**Crystals that contain indium and their maximum zone-centre phonon frequency without LO shift and elastic constant C12**

The maximum zone-centre phonon frequency without LO shift and elastic constant C12 in this table came from SevenNet-0 calculations run in SevenNet 0.13.0, one for each of the 15 crystals that contain indium.

| crystal | structure | max. phonon at Γ, no LO shift (cm⁻¹) | C12 (GPa) |
|---|---|---|---|
| In2Ni3Ag | I4mm | 207.8 | 81.69 |
| ScGa2InO6 | P3m1 | 659.2 | 177.48 |
| InN | rock salt | 267.3 | 128.52 |
| Al4InBN6 | P3m1 | 1115.2 | 8494.69 |
| InCo4P | P-6m2 | 303.6 | 290.71 |
| Li3In | Cu3Au type | 320.4 | 22.26 |
| AlGaIn2O6 | P-6m2 | 669.3 | 139.95 |
| Al3In5P8 | R3m | 412.6 | 47.05 |
| In2PTe | R-3m | 119.0 | 28.09 |
| AlInO3 | R3c | 649.2 | 140.49 |
| Sc4InN5 | R3m | 626.3 | 112.17 |
| ScInN2 | P4/nmm | 484.3 | 100.96 |
| In3AsO6 | R3 | 581.3 | 121.55 |
| Ga5InSb6 | R3 | 179.8 | 30.74 |
| ScGaInAs3 | P3m1 | 256.4 | 40.03 |

Of all the crystals, Al4InBN6 had the highest elastic constant C12, 8494.69 GPa, and Li3In had the lowest elastic constant C12, 22.26 GPa. On the whole, maximum zone-centre phonon frequency without LO shift and elastic constant C12 moved together here. Where the maximum zone-centre phonon frequency without LO shift was higher, the elastic constant C12 was mostly higher. Take Sc4InN5 and InCo4P. Sc4InN5 had a higher maximum zone-centre phonon frequency without LO shift (626.3 cm⁻¹ vs. 303.6 cm⁻¹) but a lower elastic constant C12 (112.17 GPa vs. 290.71 GPa), which went against the trend. Likewise, when we put Li3In next to In2Ni3Ag, Li3In had the higher maximum zone-centre phonon frequency without LO shift at 320.4 cm⁻¹ compared with 207.8 cm⁻¹, but for elastic constant C12 it was the other way round from what the trend suggested, with 22.26 GPa for Li3In being lower than 81.69 GPa for In2Ni3Ag. The 4 crystals that contain nitrogen had a mean elastic constant C12 of 2209.09 GPa, compared with 101.82 GPa for the others.